### Point defects in crystals that contain tin: change in volume per atom, distance to the site's neighbours and maximum gap near the Fermi level

Below are the change in volume per atom, distance to the site's neighbours and maximum gap near the Fermi level of 13 point defects in crystals that contain tin. They were calculated, not measured. The method was r2SCAN, and the program was the unnamed code.

```
crystal       crystal structure                      defect  change in volume (%)  mean distance to neighbours (Å)  max. gap near the Fermi level (eV)
BaZr2SnO6                  Pmm2  Al-doped, cell of 40 atoms                  0.46                           1.8306                                 3.0
CaSnO3                      R-3                    12.5% Ga                 -1.05                           2.0285                                 3.7
Ti3SnO8                    Immm                     3.12% N                  0.72                           2.0521                                 1.6
Sr4SnO6                    R-3c  Sb-doped, cell of 44 atoms                  0.81                           2.1580                                 2.8
SnO2                       Pbcn                     12.5% F                  6.14                           2.2484                                 1.1
Cu2ZnSnS4                Pmn2_1   P-doped, cell of 32 atoms                  0.18                           2.2999                                 0.5
SnS2                      Fd-3m                      25% Si                 -5.75                           2.3548                                 1.2
CdAg2SnSe2S2               Fmm2                      25% Zn                 -0.63                           2.4282                                 0.7
Cu2ZnSnSe4                I-42m  Mo-doped, cell of 40 atoms                 -0.98                           2.4545                                 0.2
SnS                        Pnma  Zr-doped, cell of 32 atoms                 -1.59                           2.5057                                 0.7
CdCu2SnS4                 I-42m  Se-doped, cell of 32 atoms                  0.93                           2.5155                                 0.4
BeSnAs2                   I-42d                      25% In                 -0.29                           2.6242                                 0.9
Si3Ge5Sn2                    C2  Sb-doped, cell of 30 atoms                  2.79                           2.6578                                 0.6
```

Crystals with a larger maximum gap near the Fermi level mostly have a smaller distance to the site's neighbours. BeSnAs2 with 25% In does not fit this pattern when set beside P-doped Cu2ZnSnS4. Its maximum gap near the Fermi level is larger, 0.9 eV against 0.5 eV. Its distance to the site's neighbours is larger, 2.6242 Å against 2.2999 Å. The 5 crystals that contain oxygen have a mean maximum gap near the Fermi level of 2.4 eV. The others have a mean of 0.7 eV. The largest maximum gap near the Fermi level in the table belongs to CaSnO3 with 12.5% Ga, with 3.7 eV. The smallest belongs to Mo-doped Cu2ZnSnSe4, with 0.2 eV.